# Computed work function and density of states near the Fermi level for films that contain niobium

The table below lists the work function and density of states near the Fermi level of 8 films that contain niobium, all calculated with PBEsol in Quantum ESPRESSO.

| crystal | crystal structure | film | work function (eV) | DOS within 0.2 eV of the Fermi level (states/eV per atom) |
|---|---|---|---|---|
| NbMoN2(11-20) | P-6m2 | 5.9 Å | 4.1 | 0.462 |
| Hf2Nb3W3Si6Ge4(100) | – | 12 Å, Hf at the surface | 3.3 | 0.554 |
| TaNbW2(010) | – | 9 Å, Nb at the surface | 4.7 | 0.768 |
| NbW2Mo4(0001) | – | 13 Å, Nb at the surface | 3.5 | 0.861 |
| Ta2Nb3Mo4(10-10) | – | 12 Å, Ta at the surface | 3.9 | 0.913 |
| NbP(11-20) | WC type | 4.9 Å | 4.4 | 1.036 |
| Ti2Nb5Mn3(010) | – | 11 Å, Ti at the surface | 4.7 | 1.083 |
| Nb3V(100) | Pmma | 6.4 Å | 3.9 | 1.696 |

Of all the crystals in the table, Nb3V(100) has the highest density of states near the Fermi level at 1.696 states/eV per atom, while NbMoN2(11-20) has the lowest density of states near the Fermi level at 0.462 states/eV per atom. In this table, the density of states near the Fermi level and the work function show no clear relation to each other.